## Calculated Young's modulus and bulk modulus for crystals that contain zinc

Below, the Young's modulus and bulk modulus of 11 crystals that contain zinc are shown. These values were obtained from Stillinger-Weber calculations in LAMMPS 22 Jul 2025.

| crystal | structure | Young's modulus (GPa) | bulk modulus (GPa) |
|---|---|---|---|
| Zn5Te4Se | Imm2 | 65.09 | 61.4 |
| ZnCd6S7 | Cm | 96.19 | 62.4 |
| Zn3CdTe2Se2 | Fmm2 | 74.97 | 64.2 |
| Zn3Hg2Te4Se | Imm2 | 48.72 | 49.8 |
| Zn4TeSe2S | Ama2 | 86.65 | 75.4 |
| ZnCdTe2 | R3m | 53.63 | 48.5 |
| Zn3Hg2Te5 | I-4m2 | 46.79 | 48.0 |
| Zn3Cd3Te2Se2S2 | Pm | 80.57 | 64.1 |
| ZnCdHgTe3 | Cm | 47.30 | 45.5 |
| Zn5Hg3SeS7 | P3m1 | 75.98 | 83.7 |
| Zn5HgSe6 | P3m1 | 67.65 | 61.8 |

Of all entries, the bulk modulus of Zn5Hg3SeS7 is highest (83.7 GPa). That of ZnCdHgTe3 is lowest (45.5 GPa). The Young's modulus and the bulk modulus tend to rise together. A higher Young's modulus is mostly found with a higher bulk modulus. ZnCd6S7 is an exception. Its Young's modulus is higher than that of Zn5Hg3SeS7 (96.19 GPa against 75.98 GPa). Yet its bulk modulus, 62.4 GPa, is lower than that of Zn5Hg3SeS7, 83.7 GPa. Compare Zn3CdTe2Se2 and Zn5Hg3SeS7. Their Young's modulus is close (74.97 GPa, 75.98 GPa). Their bulk modulus clearly differs (64.2 GPa, 83.7 GPa).